### Results for crystals of space group R3 that contain oxygen: band gap and maximum atomic spin moment

Listed below are 7 crystals of space group R3 that contain oxygen together with their band gap and maximum atomic spin moment. Each value comes from a calculation with LDA in GPAW.

| crystal | band gap (eV) | max. spin moment of an atom (μB) |
|---|---|---|
| ZrTiMn2O6 | 0.95 | 4.108 |
| TiMn2SnO6 | 0.32 | 4.030 |
| HfTiMn2O6 | 0.62 | 3.967 |
| ScFe2BiO6 | 0.00 | 3.392 |
| CoGeBi2O6 | 0.00 | 2.450 |
| LaScTiAlO6 | 0.00 | 0.641 |
| Cu2GeSnO6 | 0.00 | 0.640 |

The maximum atomic spin moment ranges from 0.640 μB for Cu2GeSnO6 to 4.108 μB for ZrTiMn2O6. The maximum atomic spin moment and the band gap mostly move in the same direction. A crystal with a larger maximum atomic spin moment usually also has a larger band gap. Comparing TiMn2SnO6 with HfTiMn2O6 shows an exception. The maximum atomic spin moment of TiMn2SnO6 is larger (4.030 μB against 3.967 μB), while its band gap is smaller (0.32 eV against 0.62 eV). Of the crystals in the table, 3 contain manganese. Their mean maximum atomic spin moment is 4.035 μB, while the remaining crystals average 1.781 μB. As a rule, the band gaps obtained with LDA are somewhat smaller than those found by measurement. Calculations of this kind do not show whether all of these crystals can be made, and some of them exist only on paper.